In this section we compare 20 crystals of space group P4/mmm. With PET-OMat-S in UPET, we calculate their Young's modulus, bulk modulus and transverse speed of sound, which the table lists.

```
crystal      Young's modulus (GPa)  bulk modulus (GPa)  transverse speed of sound (km/s)
Mn2HgPb                         22                  44                             0.860
AlTlSeS                         42                  50                             1.590
GeSnS2                          70                  51                             2.421
MgHgS2                          82                  69                             2.299
Al2AsP                         118                  97                             3.471
Co2NiRh                        233                 123                             3.157
TiAl2Pt                        138                 131                             2.561
ZnPd                           137                 139                             2.280
HfVSiC                         181                 146                             2.993
Sr2VGaO6                       223                 149                             4.051
ZnNi                           160                 149                             2.658
VGaPb2O6                       196                 152                             2.978
FeCoPd2                        199                 153                             2.779
LiAl3Ni12                      196                 171                             3.178
ZnPt                           169                 171                             2.070
AlInPt5                        140                 175                             1.796
TiTaAl2Co4                     181                 176                             2.833
LaAl2BiO6                      300                 190                             4.007
Fe2Ni2Pt5Si                    156                 194                             1.962
Co2RhW                         345                 254                             3.189
```

Most crystals follow one pattern here: the higher the transverse speed of sound, the higher the Young's modulus. The trend breaks for Al2AsP and FeCoPd2. Although the transverse speed of sound of Al2AsP is higher (3.471 km/s, compared with 2.779 km/s for FeCoPd2), the Young's modulus of Al2AsP is lower (118 GPa, compared with 199 GPa).

Whether all of these crystals can be made is a question these calculations do not answer, and some of them exist only on paper.